The table below lists density, formation energy and volume per atom for 13 crystals of space group P3m1 that contain sulfur, all calculated with PBEsol in VASP 6.6.1.

```
crystal     density (g/cm³)  formation energy (eV/atom)  volume per atom (Å³)
Cd4Te2SeS               5.6                     -0.4500                 30.21
Cd6Te2Se3S              5.6                     -0.4830                 29.55
Cd3Pb3SeS5              5.6                     -0.4476                 29.35
BaSnS3                  4.3                     -0.8218                 27.32
Cd7HgTe2S6              5.5                     -0.4691                 27.11
InBiS                   8.0                     -0.1826                 24.58
Zn6Te2SeS3              5.0                     -0.5854                 22.56
Zn4Se3S                 5.1                     -0.6899                 21.62
MgHg2Se2S               8.0                     -0.4560                 21.35
In2CS                   5.5                      0.2586                 20.59
HgPdS2                  7.8                     -0.1764                 19.87
ZnBeHgS3                5.3                     -0.5963                 19.32
Be2CdHgS4               4.9                     -0.5945                 19.29
```

As a rule, crystals with a higher density here also have a higher formation energy, though not every pair follows it. The tendency does not hold for MgHg2Se2S and In2CS. The density is 8.0 g/cm³ for MgHg2Se2S and 5.5 g/cm³ for In2CS, while the formation energy is -0.4560 eV/atom and 0.2586 eV/atom respectively, so the formation energy of MgHg2Se2S is lower. Cd6Te2Se3S and In2CS have nearly the same density (5.6 g/cm³ and 5.5 g/cm³), but clearly different formation energies: -0.4830 eV/atom against 0.2586 eV/atom. Keep in mind that some of these crystals exist only on paper, and calculations like these cannot show whether all of them can be made.